# Band gap, bulk modulus and Young's modulus for a set of crystals of space group P3m1

The table below lists the band gap, bulk modulus and Young's modulus of 7 crystals of space group P3m1. All values were calculated with rVV10 in the unnamed plane-wave code.

```
crystal      band gap (eV)  bulk modulus (GPa)  Young's modulus (GPa)
Pb3I5Br                1.9                  17                   19.0
Sn3I5Br                1.5                  17                   19.1
PbCl2                  2.6                  21                   20.6
Ge3I5Br                1.6                  20                   24.9
HfZnGe2O5              0.2                  51                   41.8
ScGeSnSbSe5            0.5                  45                   62.3
W4Te7Se                0.5                  42                   71.6
```

In most cases, a higher Young's modulus goes together with a higher bulk modulus. W4Te7Se is an exception to this trend: its Young's modulus is higher than that of HfZnGe2O5 (71.6 GPa against 41.8 GPa), yet its bulk modulus is lower (42 GPa against 51 GPa). For the 3 crystals that contain bromine, the mean bulk modulus comes to 18 GPa. The other crystals give a mean of 40 GPa.